This table gives calculated values of the density, Young's modulus and bulk modulus for 6 crystals that contain hydrogen, with every calculation done in the unnamed code at the r2SCAN+D4 level.

| crystal | structure | density (g/cm³) | Young's modulus (GPa) | bulk modulus (GPa) |
|---|---|---|---|---|
| LiH | rock salt | 0.833 | 96.23 | 36.44 |
| NaLi3H4 | Pm-3m | 1.031 | 76.10 | 31.97 |
| H4NF | P6_3mc | 1.019 | 13.63 | 31.10 |
| NaLiH2 | P4/mmm | 1.194 | 64.58 | 28.66 |
| Na3LiH4 | Pm-3m | 1.335 | 56.37 | 26.23 |
| NaH | rock salt | 1.459 | 50.91 | 24.56 |

In most cases, the crystals with a higher bulk modulus are the ones whose density is lower, so the two properties tend to change in opposite directions. When NaLi3H4 and H4NF are compared, the tendency is reversed: NaLi3H4 has the higher bulk modulus, 31.97 GPa against 31.10 GPa, yet its density is higher, 1.031 g/cm³ against 1.019 g/cm³. At 1.459 g/cm³, the density of NaH is the highest in the table, whereas LiH has the lowest density, with 0.833 g/cm³.